### Calculated electron affinity and band gap of films with (001) faces

The following table contains electron affinity and band gap for 10 films with (001) faces. The values were calculated with ABINIT 10.8.3 at the PBE level.

```
crystal       crystal structure                    film  electron affinity (eV)  band gap (eV)
Si(001)                 diamond        10.9 Å, H-capped                    3.81          1.202
MgO(001)              rock salt                   6.4 Å                    1.80          3.462
BaS(001)              rock salt                  12.9 Å                    2.08          2.124
HfSi2O6(001)                  –  8 Å, Hf at the surface                    1.53          1.015
KI(001)               rock salt                  10.8 Å                    1.79          3.913
AgBr(001)             rock salt                  11.7 Å                    4.60          0.941
Hg(001)                     bcc                   3.8 Å                    3.30          2.205
RbF(001)              rock salt                  11.5 Å                    0.84          4.817
RbH(001)              rock salt                  15.1 Å                    0.77          2.734
KF(001)               rock salt                  10.8 Å                    0.82          5.149
```

The band gap is mostly smaller where the electron affinity is larger. This tendency is not followed by Hg(001) and HfSi2O6(001). Although Hg(001) has the larger electron affinity (3.30 eV against 1.53 eV), its band gap is larger (2.205 eV against 1.015 eV). KI(001) and RbH(001) also depart from the tendency. Although a larger electron affinity is found for KI(001) (1.79 eV against 0.77 eV), its band gap is larger, with 3.913 eV against 2.734 eV for RbH(001).